For 11 crystals of space group F-43m, volume per atom and density were calculated with PBE in VASP, and the table gives the results. The mean atomic masses are fixed by the formulas and were not calculated.

```
crystal	volume per atom (Å³)	density (g/cm³)	mean atomic mass (u)
NaLiSiH6	9.8	1.211	7.1
BeSO4	15.0	1.937	17.5
CaZnCr4S8	19.6	3.456	40.7
BaSrCaMoO6	14.8	5.136	45.7
SiSnS4	49.7	1.530	45.8
Cr4InCuS8	18.5	4.117	45.9
KSrTiBiO6	13.6	5.853	48.0
TiCoNiMo	13.0	8.343	65.4
Mn4AlCuSe8	21.4	5.232	67.3
YZnAlPd	18.3	6.529	71.9
YMgAuSn	22.9	7.762	107.2
```

Density ranges from 1.211 g/cm³ for NaLiSiH6 to 8.343 g/cm³ for TiCoNiMo. Broadly, density rises with mean atomic mass.

SiSnS4 and CaZnCr4S8 go against this tendency. The mean atomic mass of SiSnS4 is 45.8 u and that of CaZnCr4S8 is 40.7 u, but the density of SiSnS4, 1.530 g/cm³, is lower than that of CaZnCr4S8, 3.456 g/cm³. SiSnS4 is less dense than CaZnCr4S8 despite heavier atoms. Its atoms take up more room, at 49.7 Å³ against 19.6 Å³ per atom, and that accounts for the difference. The tendency likewise fails for YZnAlPd against TiCoNiMo: a higher mean atomic mass (71.9 u against 65.4 u) goes with a lower density (6.529 g/cm³ against 8.343 g/cm³). The volume per atom of YZnAlPd, 18.3 Å³, exceeds that of TiCoNiMo, 13.0 Å³, enough to make YZnAlPd the less dense of the two although its atoms are heavier. The density averages 2.760 g/cm³ among the 4 crystals that contain sulfur and 5.724 g/cm³ among the rest.